**On the electron affinity and ionisation energy of films with (100) faces**

Calculations with HSE06 in the unnamed plane-wave code gave the electron affinity and ionisation energy listed here for 9 films with (100) faces. All structures had first been relaxed with r2SCAN.

\begin{tabular}{lrrrr}
\hline
crystal & crystal structure & film & electron affinity (eV) & ionisation energy (eV) \\
\hline
MgGa2SiN4(100) & I-42m & 6.8 Å & 5.8 & 6.51 \\
CdSn4Se5(100) & I4/m & 14.0 Å & 3.7 & 4.44 \\
In2AgAsSe2(100) & I-4m2 & 10.7 Å & 4.6 & 4.80 \\
Sr2As(100) & I4/mmm & 4.8 Å & 2.1 & 2.18 \\
HfGeSe(100) & P4/nmm & 11.1 Å & 4.3 & 4.42 \\
RhP2(100) & P2\_1/c & 15.8 Å & 5.2 & 5.54 \\
Sc2GaN3(100) & Cmc2\_1 & 16.1 Å & 1.5 & 3.40 \\
Cu2GeS3(100) & Imm2 & 5.6 Å & 5.0 & 5.67 \\
Cu2GeTeS2(100) & Imm2 & 3.9 Å & 4.0 & 5.44 \\
\hline
\end{tabular}

The lowest ionisation energy in the table belonged to Sr2As(100) (2.18 eV), the highest to MgGa2SiN4(100) (6.51 eV). As a tendency, crystals with a higher ionisation energy also showed a larger electron affinity. This did not hold for CdSn4Se5(100) and HfGeSe(100). CdSn4Se5(100) had a higher ionisation energy (4.44 eV, against 4.42 eV for HfGeSe(100)), and yet its electron affinity was smaller: 3.7 eV against 4.3 eV.